**Change in volume per atom and distance to the site's neighbours for a set of point defects in crystals that contain aluminium**

The following table summarises the change in volume per atom and distance to the site's neighbours of 14 point defects in crystals that contain aluminium, each calculated with SevenNet-l3i5+D3(BJ) as implemented in SevenNet.

| crystal | crystal structure | defect | change in volume (%) | mean distance to neighbours (Å) |
|---|---|---|---|---|
| AlSb | I-4m2 | 6.25% Sn, −1.5% biaxial strain in the (001) plane | 1.030 | 2.83 |
| Al2Ga5InSe8 | P3m1 | 4.17% Cl | 0.194 | 2.61 |
| Al4TeSeS2 | P3m1 | Cl-doped, cell of 32 atoms | 0.372 | 2.50 |
| CaAl2O4 | P2_1/m | Sr-doped, cell of 28 atoms | 1.972 | 2.49 |
| Al5As3P2 | R3m | Si-doped, cell of 30 atoms | -0.363 | 2.35 |
| LiAlO2 | P4_12_12 | 12.5% Cd | 4.398 | 2.29 |
| Al2O3 | C2/m | Hg-doped, cell of 30 atoms | 4.626 | 2.21 |
| Al3GaO6 | R3 | W-doped, cell of 40 atoms | 3.117 | 2.11 |
| Al2GaInN4 | Cm | Mg-doped, cell of 32 atoms | 1.736 | 2.07 |
| GaAlN2 | P3m1 | 11.1% Zn | 1.319 | 2.04 |
| AlIn2N3 | P3m1 | Ge-doped, cell of 24 atoms | 0.889 | 2.01 |
| BaAl2Si2O8 | P-3 | Sn-doped, cell of 39 atoms | 2.918 | 1.94 |
| AlAgO2 | R-3m | Ge-doped, cell of 28 atoms | 1.728 | 1.93 |
| AlN | wurtzite | Ge-doped, cell of 36 atoms | 0.747 | 1.91 |

Of all entries, AlSb with 6.25% Sn shows the largest distance to the site's neighbours, at 2.83 Å, while Ge-doped AlN shows the smallest distance to the site's neighbours, at 1.91 Å. For these crystals, the change in volume per atom and the distance to the site's neighbours appear to vary independently of each other. For the 4 crystals that contain nitrogen, the mean distance to the site's neighbours comes to 2.01 Å. The other crystals give a mean of 2.33 Å.